Data set on films with (100) faces that contain silicon, with density of states near the Fermi level and surface energy

For 8 films with (100) faces that contain silicon, density of states near the Fermi level and surface energy were calculated with PBE in GPAW and are given in the table.

| crystal | crystal structure | film | DOS within 0.2 eV of the Fermi level (states/eV per atom) | surface energy (J/m²) |
|---|---|---|---|---|
| HfSi(100) | Pnma | 10.4 Å | 0.52 | 2.43 |
| CoNiSi(100) | Pmn2_1 | 7.4 Å | 1.09 | 2.25 |
| ScZr3Si4(100) | Imm2 | 7.6 Å | 0.68 | 2.16 |
| Si2C(100) | Imm2 | 4.8 Å | 0.52 | 1.78 |
| ZrHfSi4(100) | Pmma | 5.5 Å | 0.48 | 1.62 |
| ZrTiSi3Ge(100) | C2 | 4.4 Å | 0.52 | 1.36 |
| Si3GeC2(100) | I-4m2 | 9.8 Å | 0.14 | 0.95 |
| Pt2SiGe(100) | Pmn2_1 | 3.7 Å | 0.50 | 0.86 |

The density of states near the Fermi level ranged from 0.14 states/eV per atom for Si3GeC2(100) to 1.09 states/eV per atom for CoNiSi(100). A tendency showed between surface energy and density of states near the Fermi level: the two mostly rose together. Against this tendency, HfSi(100) had a higher surface energy than ScZr3Si4(100) (2.43 J/m² and 2.16 J/m²) but a lower density of states near the Fermi level (0.52 states/eV per atom and 0.68 states/eV per atom). A mean density of states near the Fermi level of 0.39 states/eV per atom was found for the 3 crystals that contain germanium, and of 0.66 states/eV per atom for the others.